**Density and Poisson's ratio for a set of crystals that contain tellurium**

We computed the density and Poisson's ratio of 7 crystals that contain tellurium with PET-OMat-S in UPET 0.3.1. The values are listed below.

| crystal | structure | density (g/cm³) | Poisson's ratio |
|---|---|---|---|
| Mg3ZnCd2Te6 | P31m | 4.56 | 0.329 |
| Pt4GeTe5 | R-3m | 10.98 | 0.341 |
| ZnCdTe2 | P3m1 | 5.47 | 0.307 |
| Zn4TeSe3 | P-43m | 5.18 | 0.284 |
| AlAgTe2 | P-4m2 | 5.15 | 0.336 |
| Cd5TeSe2S2 | I-4m2 | 5.13 | 0.344 |
| ZnCd2Te2Se | Imm2 | 5.44 | 0.317 |

Knowing the density of a crystal in this set tells one little about its Poisson's ratio. Of all entries, Pt4GeTe5 shows the highest density, at 10.98 g/cm³, while Mg3ZnCd2Te6 shows the lowest density, at 4.56 g/cm³.